Computed mean nearest-neighbour distance, surface energy and work function for films with (100) faces

Listed here are 9 films with (100) faces together with their mean nearest-neighbour distance, surface energy and work function. All values were obtained from PBE calculations carried out in Quantum ESPRESSO 7.5.

```
crystal         crystal structure   film  mean nearest-neighbour distance (Å)  surface energy (J/m²)  work function (eV)
SnBi(100)                   I-4m2  9.3 Å                                 3.10                    0.3               4.145
Pt3W(100)                  I4/mmm  7.8 Å                                 2.65                    2.2               5.374
NbPd3(100)                 I4/mmm  3.9 Å                                 2.64                    2.0               4.855
NiPdGe(100)                P4/nmm  7.3 Å                                 2.41                    1.5               4.572
YSc2In2N5(100)               C2/m  9.5 Å                                 2.19                    2.0               5.016
Nb2CN(100)                   Imm2  6.0 Å                                 2.11                    2.7               3.965
ZrHf3N4(100)                 Imm2  4.7 Å                                 2.11                    2.5               3.800
Zr3Ti2N5(100)                C2/m  7.1 Å                                 2.08                    1.7               2.733
Ti4O5(100)                   I4/m  6.6 Å                                 1.98                    1.2               2.343
```

Values of the work function extend from 5.374 eV in the case of Pt3W(100) to 2.343 eV in the case of Ti4O5(100). A larger work function tends to go with a larger mean nearest-neighbour distance, although the relation is not strict. Compared with SnBi(100), YSc2In2N5(100) has a larger work function (5.016 eV versus 4.145 eV) but a smaller mean nearest-neighbour distance (2.19 Å versus 3.10 Å), contrary to the general pattern.